The following table contains calculated values of the density of states near the Fermi level and change in volume per atom for 12 point defects in crystals that contain indium. The calculations were performed in the unnamed plane-wave code with PBEsol.

| crystal | crystal structure | defect | DOS within 0.4 eV of the Fermi level (states/eV per atom) | change in volume (%) |
|---|---|---|---|---|
| Sc3InN | Pm-3m | P-doped, cell of 40 atoms | 0.5 | 3.7 |
| InNi3 | Cu3Au type | Pt-doped, cell of 32 atoms | 1.1 | 1.4 |
| Zr3InN2 | P6_3/mmc | B-doped, cell of 36 atoms | 0.4 | 1.3 |
| In3Pd2 | P-3m1 | Ag-doped, cell of 30 atoms | 0.3 | 0.8 |
| Zr2InN | P6_3/mmc | C-doped, cell of 32 atoms | 0.4 | 0.6 |
| Ca3InO | Pm-3m | 16.7% Na | 0.5 | -0.1 |
| Ti2In5 | P4/mbm | Cd-doped, cell of 28 atoms | 0.7 | -0.1 |
| In2AsN | R3m | Hg-doped, cell of 28 atoms | 0.2 | -0.1 |
| In5CuSe8 | F-43m | Cd-doped, cell of 28 atoms | 0.3 | -0.3 |
| InAs | rock salt | 12.5% Si | 0.5 | -0.5 |
| InTe | rock salt | Ge-doped, cell of 32 atoms | 0.4 | -0.7 |
| InRh | CsCl type | 25% Ni | 0.6 | -1.4 |

At 3.7 %, the change in volume per atom of P-doped Sc3InN is the largest in this set. That of InRh with 25% Ni, at -1.4 %, is the smallest. From these data, no systematic connection between density of states near the Fermi level and change in volume per atom can be identified. For the 4 crystals in the table that contain nitrogen, the mean change in volume per atom amounts to 1.4 %. The remaining crystals average -0.1 %.